**Mean nearest-neighbour distance, density of states near the Fermi level and band gap for a set of crystals that contain zirconium**

We computed the mean nearest-neighbour distance, density of states near the Fermi level and band gap of 16 crystals that contain zirconium with WC in SIESTA. The values are listed below. The mean atomic mass in the table is not a result of the calculations. It follows directly from the chemical formula.

| crystal | mean nearest-neighbour distance (Å) | DOS within 0.2 eV of the Fermi level (states/eV per atom) | mean atomic mass (u) | band gap (eV) |
|---|---|---|---|---|
| ZrCu (CsCl type) | 2.79 | 1.35 | 77 | 0.00 |
| Zr2V3Fe (R-3m) | 2.63 | 0.96 | 65 | 0.00 |
| ZrHfTi2Si4 (Pmmm) | 2.63 | 0.55 | 60 | 0.00 |
| ZrNi2Sn (P6_3/mmc) | 2.59 | 0.69 | 82 | 0.00 |
| ZrTaSi2 (P2_1/m) | 2.54 | 0.46 | 82 | 0.00 |
| ZrP2 (P6/mmm) | 2.54 | 0.61 | 51 | 0.00 |
| ZrHfPd2Si4 (Pm) | 2.51 | 0.37 | 74 | 0.00 |
| Zr2InC (P6_3/mmc) | 2.51 | 0.28 | 77 | 0.00 |
| ZrN (NiAs type) | 2.29 | 0.27 | 53 | 0.00 |
| Zr2NbN3 (P-3m1) | 2.25 | 0.36 | 53 | 0.00 |
| ZrWN2 (P-3m1) | 2.21 | 0.29 | 76 | 0.00 |
| Zr2TiN3 (P-3m1) | 2.21 | 0.34 | 45 | 0.00 |
| ZrMo3N4 (P2/m) | 2.18 | 0.44 | 54 | 0.00 |
| ZrVC2 (R-3m) | 2.17 | 0.43 | 42 | 0.00 |
| ZrTi2N3 (Immm) | 2.13 | 0.41 | 38 | 0.00 |
| ZrB2 (P6/mmm) | 2.06 | 0.10 | 38 | 0.00 |

In most cases, a larger mean nearest-neighbour distance goes together with a higher mean atomic mass. A comparison of ZrP2 with ZrWN2 runs against this tendency: ZrP2 has a larger mean nearest-neighbour distance (2.54 Å against 2.21 Å), and yet its mean atomic mass, 51 u, is lower than the 76 u of ZrWN2. Of all entries, ZrCu shows the largest mean nearest-neighbour distance, at 2.79 Å, while ZrB2 shows the smallest mean nearest-neighbour distance, at 2.06 Å.